Calculations with PBEsol in VASP 6.6.1 supply the maximum shift of a host atom, defect formation energy and maximum gap near the Fermi level of the 14 point defects in crystals that contain carbon gathered in the following table.

<table>
<tr><th>crystal</th><th>crystal structure</th><th>defect</th><th>max. shift of a host atom (Å)</th><th>defect formation energy (eV)</th><th>max. gap near the Fermi level (eV)</th></tr>
<tr><td>CaH2CClO3</td><td>C2/m</td><td>Cl-on-Ca antisite, cell of 32 atoms</td><td>0.49</td><td>10.26</td><td>1.6</td></tr>
<tr><td>MgH4C4O4</td><td>C2</td><td>O vacancy (site 1 of 2), cell of 25 atoms</td><td>0.67</td><td>4.96</td><td>2.4</td></tr>
<tr><td>ZnCO3</td><td>R-3c</td><td>O interstitial, cell of 41 atoms</td><td>0.73</td><td>2.89</td><td>3.4</td></tr>
<tr><td>Si4SnC5</td><td>R3m</td><td>Sn-on-Si antisite (site 3 of 4), cell of 40 atoms</td><td>0.21</td><td>2.64</td><td>0.8</td></tr>
<tr><td>GeSiC2</td><td>P3m1</td><td>C-on-Si antisite (site 2 of 2), cell of 32 atoms</td><td>0.22</td><td>4.28</td><td>1.1</td></tr>
<tr><td>LiC</td><td>Immm</td><td>Li vacancy, −1.2% biaxial strain in the (001) plane, cell of 31 atoms</td><td>0.29</td><td>4.27</td><td>3.2</td></tr>
<tr><td>SiCO4</td><td>P2_1</td><td>O vacancy (site 2 of 4), cell of 23 atoms</td><td>0.57</td><td>4.49</td><td>5.4</td></tr>
<tr><td>CdCO3</td><td>R-3c</td><td>O vacancy, cell of 29 atoms</td><td>0.57</td><td>4.35</td><td>2.6</td></tr>
<tr><td>SiC</td><td>P6_3mc</td><td>C-on-Si antisite (site 1 of 3), cell of 48 atoms</td><td>0.23</td><td>3.25</td><td>1.4</td></tr>
<tr><td>HfC</td><td>zinc blende</td><td>Cu interstitial, cell of 33 atoms</td><td>0.12</td><td>-0.95</td><td>0.3</td></tr>
<tr><td>Al2CS</td><td>R3m</td><td>O interstitial, cell of 29 atoms</td><td>0.53</td><td>-1.49</td><td>0.8</td></tr>
<tr><td>VInC2</td><td>R3m</td><td>F interstitial, cell of 29 atoms</td><td>0.28</td><td>-0.67</td><td>0.8</td></tr>
<tr><td>Si3PbC4</td><td>Pmm2</td><td>Cu interstitial, cell of 33 atoms</td><td>0.34</td><td>4.21</td><td>0.9</td></tr>
<tr><td>C</td><td>I4_1/amd</td><td>H interstitial, −1% biaxial strain in the (001) plane, cell of 33 atoms</td><td>0.36</td><td>5.38</td><td>1.6</td></tr>
</table>

With 5.4 eV, the O vacancy in SiCO4 has the largest maximum gap near the Fermi level in the table, and the Cu interstitial in HfC has the smallest, at 0.3 eV. As a rule, the maximum shift of a host atom tends to be larger where the maximum gap near the Fermi level is larger. An exception appears with the Li vacancy in LiC and the O interstitial in Al2CS. Although the Li vacancy in LiC has the larger maximum gap near the Fermi level (3.2 eV against 0.8 eV), its maximum shift of a host atom of 0.29 Å is smaller than the 0.53 Å of the O interstitial in Al2CS. On average, the maximum gap near the Fermi level is 3.1 eV for the 5 crystals that contain oxygen, against 1.2 eV for the rest. Only neutral defects are treated, and their energies are for atoms exchanged with the pure elements.